Computed work function, mean nearest-neighbour distance and surface energy for a set of films with (110) faces

For 11 films with (110) faces, the work function, mean nearest-neighbour distance and surface energy were calculated with PBE in Quantum ESPRESSO and are given in the table.

| crystal | crystal structure | film | work function (eV) | mean nearest-neighbour distance (Å) | surface energy (J/m²) |
|---|---|---|---|---|---|
| In4Au(110) | Ccce | 5.7 Å | 4.0 | 2.8375 | 0.4 |
| MgCd(110) | Pmma | 5.5 Å | 4.1 | 2.9629 | 0.5 |
| MnPtSb(110) | half-Heusler | 8.8 Å | 4.5 | 2.6258 | 1.0 |
| ScTaGe4(110) | F222 | 4.5 Å | 4.1 | 2.5781 | 1.0 |
| Ti3NbN4(110) | P4/mmm | 6.5 Å | 2.9 | 2.0624 | 1.2 |
| TiAl(110) | P4/mmm | 6.0 Å | 4.0 | 2.7942 | 1.7 |
| VNiSi(110) | half-Heusler | 5.8 Å | 4.6 | 2.3171 | 2.0 |
| MoB4(110) | Immm | 7.6 Å | 5.0 | 1.8251 | 2.0 |
| NbAlRu2(110) | P4/mmm | 6.6 Å | 4.6 | 2.6101 | 2.3 |
| Ir(110) | fcc | 4.1 Å | 4.8 | 2.5742 | 2.9 |
| IrRu(110) | P4/mmm | 3.8 Å | 5.3 | 2.5642 | 3.0 |

The tendency is clear but not strict: a larger work function usually means a higher surface energy. MgCd(110) goes against this: its work function is larger than that of Ti3NbN4(110) (4.1 eV against 2.9 eV), yet its surface energy is lower (0.5 J/m² against 1.2 J/m²).

MnPtSb(110) and TiAl(110) also break the trend. MnPtSb(110) has the larger work function, 4.5 eV against 4.0 eV, yet its surface energy is lower than that of TiAl(110), 1.0 J/m² against 1.7 J/m². The highest surface energy in the table belongs to IrRu(110) (3.0 J/m²), the lowest to In4Au(110) (0.4 J/m²).